The table below lists the surface energy and density of states near the Fermi level of 11 films with (10-11) faces, all calculated with r2SCAN in the unnamed code.

```
crystal          crystal structure    film  surface energy (J/m²)  DOS within 0.2 eV of the Fermi level (states/eV per atom)
HfB2(10-11)                 P6/mmm  14.9 Å                    3.1                                                      0.170
MgB2(10-11)                 P6/mmm   8.5 Å                    1.9                                                      0.234
ZrB2(10-11)                 P6/mmm  10.8 Å                    3.0                                                      0.256
Mn2ZnO6(10-11)               P-31m  11.9 Å                    0.6                                                      0.282
Ag(10-11)                 P6_3/mmc   9.0 Å                    1.0                                                      0.290
Ag3Au2(10-11)                 R-3m   9.9 Å                    1.0                                                      0.293
VB2(10-11)                  P6/mmm   7.8 Å                    2.2                                                      0.332
Ta2N(10-11)                  P-31m  13.4 Å                    3.1                                                      0.483
GeSb2Te4(10-11)               R-3m   7.6 Å                    0.2                                                      0.502
Ni(10-11)                     R-3m  10.5 Å                    2.2                                                      1.068
Pt3Ru2(10-11)                 R-3m   7.0 Å                    2.4                                                      1.195
```

Pt3Ru2(10-11) has the highest density of states near the Fermi level in the table, 1.195 states/eV per atom, and HfB2(10-11) the lowest density of states near the Fermi level, 0.170 states/eV per atom. The density of states near the Fermi level and the surface energy show no clear relation to each other here. A mean density of states near the Fermi level of 0.248 states/eV per atom for the 4 crystals that contain boron compares with 0.588 states/eV per atom for all the others.